Band gap, transverse speed of sound and heat capacity at 300 K of crystals of three elements, calculated values

This brief covers 11 crystals of three elements. Their band gap, transverse speed of sound and heat capacity at 300 K, as listed in the table, were calculated with PBEsol in Quantum ESPRESSO 7.5. Unlike the other columns, the mean atomic mass is determined by the formula alone.

| crystal | structure | band gap (eV) | transverse speed of sound (km/s) | mean atomic mass (u) | isobaric heat capacity at 300 K (J/(K·mol of atoms)) |
|---|---|---|---|---|---|
| Y2TlAg | Heusler | 0.0 | 1.9 | 123 | 26 |
| CsK3Cl4 | Pm-3m | 4.6 | 1.9 | 49 | 26 |
| In2SbP | P-4m2 | 0.0 | 2.1 | 96 | 24 |
| YScSb2 | P4/mmm | 0.0 | 2.5 | 94 | 24 |
| InNi3N | Pm-3m | 0.0 | 2.8 | 61 | 23 |
| BaSr3S4 | Pm-3m | 2.1 | 2.8 | 66 | 24 |
| Y3PbC | Pm-3m | 0.0 | 3.0 | 97 | 23 |
| TaGaRu2 | Heusler | 0.0 | 3.1 | 113 | 24 |
| Al3Ru4Si | Im-3m | 0.0 | 3.9 | 64 | 23 |
| SrCa3O4 | Pm-3m | 3.3 | 4.3 | 34 | 22 |
| ScHfN2 | P4/mmm | 0.0 | 4.5 | 63 | 19 |

As a rule, though not without exception, the crystals with a higher transverse speed of sound show a lower heat capacity at 300 K. TaGaRu2 and InNi3N run against this tendency. The transverse speed of sound of TaGaRu2 is higher (3.1 km/s against 2.8 km/s), yet its heat capacity at 300 K is higher (24 J/(K·mol of atoms) against 23 J/(K·mol of atoms)).

Band gaps calculated with PBEsol are usually smaller than measured values.